**Crystals that contain cobalt: calculated shear modulus, maximum zone-centre phonon frequency without LO shift and Poisson's ratio**

The shear modulus, maximum zone-centre phonon frequency without LO shift and Poisson's ratio of 8 crystals that contain cobalt were obtained from PET-OMat-S calculations performed with UPET and are collected in the table.

```
crystal     structure  shear modulus (GPa)  max. phonon at Γ, no LO shift (cm⁻¹)  Poisson's ratio
MnCo        CsCl type                96.32                                   264           0.2572
FeCo3Ni2         P3m1                82.93                                   291           0.2597
Co2Mo        P6_3/mmc               108.53                                   391           0.2682
Nb2MnCo3     P6_3/mmc                99.66                                   357           0.2823
Co2NiPt          C2/m                95.27                                   261           0.2825
CoPd2PtSi4         Pm                65.37                                   415           0.3186
Co2NiCu        I4/mmm                71.90                                   265           0.3261
MnFeCoPd         P4mm                51.15                                   252           0.3550
```

Crystals with a higher Poisson's ratio tend to have a lower shear modulus. A departure from this tendency is seen for Co2Mo and MnCo. Although the Poisson's ratio of Co2Mo (0.2682) is higher than that of MnCo (0.2572), its shear modulus is higher, at 108.53 GPa against 96.32 GPa. The shear modulus ranges from 51.15 GPa for MnFeCoPd to 108.53 GPa for Co2Mo.